Results for crystals that contain zinc, mean nearest-neighbour distance and band gap

All 17 crystals that contain zinc in the table were run with PBEsol in VASP 6.6.1, and the columns give mean nearest-neighbour distance and band gap.

| crystal | structure | mean nearest-neighbour distance (Å) | band gap (eV) |
|---|---|---|---|
| MgZnC2N4 | I2_12_12_1 | 1.425 | 3.675 |
| Zn2GeO4 | I-42d | 1.823 | 1.897 |
| ZnGaPS | R3m | 2.331 | 1.764 |
| Mg3Zn5Te8 | Pm | 2.658 | 1.482 |
| ZnCd2S3 | Imm2 | 2.391 | 1.226 |
| Mg6ZnSe7 | R-3m | 2.706 | 0.990 |
| CaTi2ZnO6 | P4/mmm | 2.062 | 0.905 |
| TiZnSb2S6 | R3 | 2.405 | 0.702 |
| ZnSiP2 | P-4m2 | 2.289 | 0.693 |
| VZn3N3 | P6_3/mmc | 1.880 | 0.473 |
| Sc2ZnSnO6 | P-6m2 | 2.014 | 0.368 |
| BaZn3O4 | Cmmm | 2.088 | 0.263 |
| ZnCd7Te4S4 | R3m | 2.588 | 0.000 |
| Nd2ZnO4 | I4/mmm | 2.169 | 0.000 |
| Zn4CdTe2Se3 | R3m | 2.509 | 0.000 |
| ZnSnO2 | P3m1 | 2.067 | 0.000 |
| Zn3Sn2As2O2 | I4/mmm | 2.382 | 0.000 |

The 3 crystals that contain magnesium have a mean band gap of 2.049 eV, the others one of 0.592 eV. Comparing mean nearest-neighbour distance with band gap across the table, I don't see a clear pattern.

As a rule, PBEsol underestimates band gaps compared with measurement.